**Defect formation energy, outward shift of the neighbours and maximum shift of a host atom of zirconium vacancies**

Calculated defect formation energy, outward shift of the neighbours and maximum shift of a host atom for 11 zirconium vacancies. Method PET-OMat-S, program UPET.

| crystal | crystal structure | defect | defect formation energy (eV) | mean outward shift of neighbours (Å) | max. shift of a host atom (Å) |
|---|---|---|---|---|---|
| ZrV | CsCl type | Zr vacancy, cell of 31 atoms | 2.63 | −0.025 | 0.03 |
| Zr3Hf | P-6m2 | Zr vacancy (next to 12 Zr), cell of 35 atoms | 2.24 | 0.007 | 0.05 |
| ZrHf | WC type | Zr vacancy, cell of 35 atoms | 2.35 | 0.002 | 0.05 |
| Zr4HfN5 | R-3m | Zr vacancy (site 1 of 2), cell of 29 atoms | 2.98 | 0.087 | 0.09 |
| ZrTi4N5 | R-3m | Zr vacancy, cell of 39 atoms | 2.46 | 0.033 | 0.08 |
| Zr4CN3 | C2/m | Zr vacancy (next to 2 C and 4 N), cell of 31 atoms | 5.87 | 0.106 | 0.14 |
| ZrTaC2 | C2/m | Zr vacancy, cell of 31 atoms | 5.96 | 0.042 | 0.08 |
| ZrAl2 | P6_3/mmc | Zr vacancy, cell of 35 atoms | 1.39 | 0.008 | 0.06 |
| Zr5Al2C3 | R-3m | Zr vacancy (site 1 of 3), cell of 29 atoms | 7.09 | 0.133 | 0.13 |
| Zr2Ti3N5 | R-3m | Zr vacancy, cell of 39 atoms | 2.75 | 0.055 | 0.09 |
| Zr3Hf3C2N2 | Pm | Zr vacancy (next to 3 C), cell of 29 atoms | 4.50 | 0.068 | 0.08 |

The largest outward shift of the neighbours belongs to the Zr vacancy in Zr5Al2C3 (0.133 Å) and the smallest to the Zr vacancy in ZrV (−0.025 Å). Crystals with a larger maximum shift of a host atom mostly have a larger outward shift of the neighbours as well. The Zr vacancy in Zr4CN3 vs the Zr vacancy in Zr5Al2C3: the maximum shift of a host atom of the Zr vacancy in Zr4CN3 is larger (0.14 Å vs 0.13 Å), its outward shift of the neighbours smaller (0.106 Å vs 0.133 Å). Contrary to the trend. All defects are neutral, and defect energies are given for exchange of atoms with the pure elements.